In the table, 6 crystals of three elements appear with their shear modulus and elastic constant C12. Each value was calculated with TPSS in VASP.

```
crystal	shear modulus (GPa)	C12 (GPa)
V4CN3 (Pm-3m)	175	176.2
PbTiO3 (cubic perovskite)	102	119.5
SnPbO3 (cubic perovskite)	88	96.8
PbZrO3 (cubic perovskite)	82	87.1
NaLiCl2 (P4/mmm)	18	17.2
HfTeF2 (P4/mmm)	40	9.9
```

- In this set, the elastic constant C12 ranged from 9.9 GPa for HfTeF2 to 176.2 GPa for V4CN3.
- When the crystals were compared by elastic constant C12 and by shear modulus, a higher elastic constant C12 was mostly matched by a higher shear modulus.
- For NaLiCl2 compared with HfTeF2, the tendency was reversed. The elastic constant C12 was 17.2 GPa against 9.9 GPa, while the shear modulus was 18 GPa against 40 GPa, so NaLiCl2 had the higher elastic constant C12 and still the lower shear modulus.